# Computed layer spacing and band gap for a set of sheets that contain selenium

For 14 sheets that contain selenium, the layer spacing and band gap were computed with PBE+D3(BJ) using VASP 6.6.1, and the results are collected in the following table.

```json
[
  {"crystal": "GaIn2Se4", "form": "2 layers", "layer spacing (Å)": 13.28, "band gap (eV)": 0.0},
  {"crystal": "Bi2Se3", "form": "parallel, Se over Se", "layer spacing (Å)": 10.55, "band gap (eV)": 0.7},
  {"crystal": "BiSbSe3", "form": "turned 180°, Se over Se", "layer spacing (Å)": 10.50, "band gap (eV)": 0.5},
  {"crystal": "Sb2TeSeS", "form": "parallel, Te over Sb", "layer spacing (Å)": 9.78, "band gap (eV)": 0.3},
  {"crystal": "YTaSe6", "form": "2 layers", "layer spacing (Å)": 9.58, "band gap (eV)": 0.0},
  {"crystal": "LuNbSe6", "form": "2 layers", "layer spacing (Å)": 9.49, "band gap (eV)": 0.0},
  {"crystal": "ZnSnSe2", "form": "parallel, Se over Se", "layer spacing (Å)": 8.53, "band gap (eV)": 0.6},
  {"crystal": "ReSeS", "form": "3 layers", "layer spacing (Å)": 6.30, "band gap (eV)": 0.0},
  {"crystal": "SnSe2", "form": "parallel, Se over Sn", "layer spacing (Å)": 6.24, "band gap (eV)": 0.5},
  {"crystal": "WSeS", "form": "parallel, Se over a hollow", "layer spacing (Å)": 6.21, "band gap (eV)": 1.1},
  {"crystal": "Sn5Se7S3", "form": "2 layers", "layer spacing (Å)": 5.99, "band gap (eV)": 0.7},
  {"crystal": "TiSn2Se3S3", "form": "3 layers", "layer spacing (Å)": 5.87, "band gap (eV)": 0.0},
  {"crystal": "CuSe", "form": "2 layers", "layer spacing (Å)": 5.34, "band gap (eV)": 0.0},
  {"crystal": "Pt3Se5S", "form": "3 layers", "layer spacing (Å)": 4.88, "band gap (eV)": 0.0}
]
```

No clear relation between layer spacing and band gap is apparent in this table. Separating the 6 crystals that contain sulfur from the others gives mean layer spacings of 6.50 Å and 9.19 Å, respectively. The layer spacing hardly distinguishes ReSeS from SnSe2, at 6.30 Å and 6.24 Å, whereas their band gaps differ markedly, 0.0 eV against 0.5 eV.